### A table of calculated work function and net spin moment per atom for films with (001) faces

Calculations with AM05 in SIESTA 5.4.2 gave the work function and net spin moment per atom for 10 films with (001) faces, which are tabulated below. All calculations used structures previously relaxed with PBEsol.

| crystal | crystal structure | film | work function (eV) | net moment per atom (μB) |
|---|---|---|---|---|
| CoPt(001) | Pmma | 13.7 Å | 5.282 | 1.17 |
| CoRu(001) | – | 8 Å, Ru at the surface | 5.253 | 0.91 |
| TiAu2(001) | I4/mmm | 12.7 Å | 4.972 | 0.11 |
| FeCo3(001) | C2/c | 8.1 Å | 4.892 | 1.83 |
| MnAs(001) | Pnma | 11.9 Å | 4.633 | 1.01 |
| MnSi(001) | P2_13 | 4.5 Å | 4.227 | 1.05 |
| TiWMoSi6(001) | – | 10 Å, Ti at the surface | 4.040 | 0.04 |
| AlIn2Fe4(001) | – | 10 Å, In at the surface | 3.691 | 1.21 |
| Fe(001) | bcc | 5.6 Å | 3.648 | 2.69 |
| Sr2VO4(001) | I4/mmm | 12.6 Å | 1.195 | 0.11 |

The extremes of the work function were 5.282 eV for CoPt(001) and 1.195 eV for Sr2VO4(001). The values gave no indication of a clear link between the net spin moment per atom and the work function. For the 3 crystals that contain cobalt, the mean work function came to 5.142 eV. For the remaining crystals it came to 3.772 eV.